**Table of mean nearest-neighbour distance, density of states near the Fermi level and band gap for crystals of space group R3m**

The table lists the mean nearest-neighbour distance, density of states near the Fermi level and band gap of 9 crystals of space group R3m, all calculated with PBEsol in the unnamed plane-wave code.

| crystal | mean nearest-neighbour distance (Å) | DOS within 0.2 eV of the Fermi level (states/eV per atom) | band gap (eV) |
|---|---|---|---|
| Ga2In2Sb3As | 2.65 | 0.1 | 0.00 |
| MoSiC2 | 1.92 | 0.4 | 0.00 |
| Ga2In2AsN3 | 2.06 | 0.1 | 0.00 |
| Si3C | 2.01 | 0.2 | 0.00 |
| NbSiC2 | 1.95 | 0.5 | 0.00 |
| WSiC2 | 1.93 | 0.4 | 0.00 |
| BaPbO3 | 2.32 | 0.4 | 0.00 |
| TiN | 2.08 | 0.2 | 0.00 |
| VSiC2 | 1.90 | 0.5 | 0.00 |

The mean nearest-neighbour distance ranges from 1.90 Å for VSiC2 to 2.65 Å for Ga2In2Sb3As. The mean nearest-neighbour distance and the density of states near the Fermi level broadly run against each other: crystals whose mean nearest-neighbour distance is larger mostly have a lower density of states near the Fermi level. A departure from this is found for BaPbO3 and Si3C. Although the mean nearest-neighbour distance of BaPbO3 is larger (2.32 Å versus 2.01 Å), its density of states near the Fermi level is higher (0.4 states/eV per atom versus 0.2 states/eV per atom).